## Crystals of space group Pmm2: effective electron mass and minimum direct gap

We use GPAW 26.7.0 to calculate, with PBE, the effective electron mass and minimum direct gap of 14 crystals of space group Pmm2. The table collects the results.

```json
[
  {"crystal": "Mg2ScTaO6", "electron mass (mₑ)": 0.48, "minimum direct gap (eV)": 2.9},
  {"crystal": "Cs2Pb2I3F3", "electron mass (mₑ)": 3.40, "minimum direct gap (eV)": 2.6},
  {"crystal": "BaSrTi2O6", "electron mass (mₑ)": 0.63, "minimum direct gap (eV)": 2.3},
  {"crystal": "Ca2TaBiO6", "electron mass (mₑ)": 2.37, "minimum direct gap (eV)": 2.1},
  {"crystal": "Cs2Pb2I3Cl3", "electron mass (mₑ)": 0.27, "minimum direct gap (eV)": 1.9},
  {"crystal": "ZrSn2Pb3O9", "electron mass (mₑ)": 0.38, "minimum direct gap (eV)": 1.8},
  {"crystal": "MgCd2SnO4", "electron mass (mₑ)": 0.64, "minimum direct gap (eV)": 1.7},
  {"crystal": "Cs2Pb2I3Br3", "electron mass (mₑ)": 0.25, "minimum direct gap (eV)": 1.6},
  {"crystal": "BaSn2PbO6", "electron mass (mₑ)": 0.22, "minimum direct gap (eV)": 1.4},
  {"crystal": "Sr2HfPbO6", "electron mass (mₑ)": 0.26, "minimum direct gap (eV)": 1.2},
  {"crystal": "MgZn3O4", "electron mass (mₑ)": 0.20, "minimum direct gap (eV)": 1.2},
  {"crystal": "MgCdHg2S4", "electron mass (mₑ)": 0.10, "minimum direct gap (eV)": 0.7},
  {"crystal": "Zn3CdTe3S", "electron mass (mₑ)": 0.08, "minimum direct gap (eV)": 0.6},
  {"crystal": "Pb2SeS", "electron mass (mₑ)": 0.12, "minimum direct gap (eV)": 0.4}
]
```

We find the largest effective electron mass for Cs2Pb2I3F3, at 3.40 mₑ, and the smallest effective electron mass for Zn3CdTe3S, at 0.08 mₑ. The minimum direct gap and the effective electron mass mostly go up together in this table. The tendency fails for Mg2ScTaO6 against Ca2TaBiO6: the minimum direct gap of Mg2ScTaO6 is larger (2.9 eV versus 2.1 eV), and still its effective electron mass is smaller (0.48 mₑ versus 2.37 mₑ). We find a further counterexample in Cs2Pb2I3Cl3 and MgCd2SnO4. The minimum direct gap of Cs2Pb2I3Cl3 is larger (1.9 eV compared with 1.7 eV), but the effective electron mass of Cs2Pb2I3Cl3 is smaller than that of MgCd2SnO4, at 0.27 mₑ against 0.64 mₑ. We follow one element down its group in Cs2Pb2I3F3 3.40 mₑ, Cs2Pb2I3Cl3 0.27 mₑ, Cs2Pb2I3Br3 0.25 mₑ. The effective electron mass falls at every step.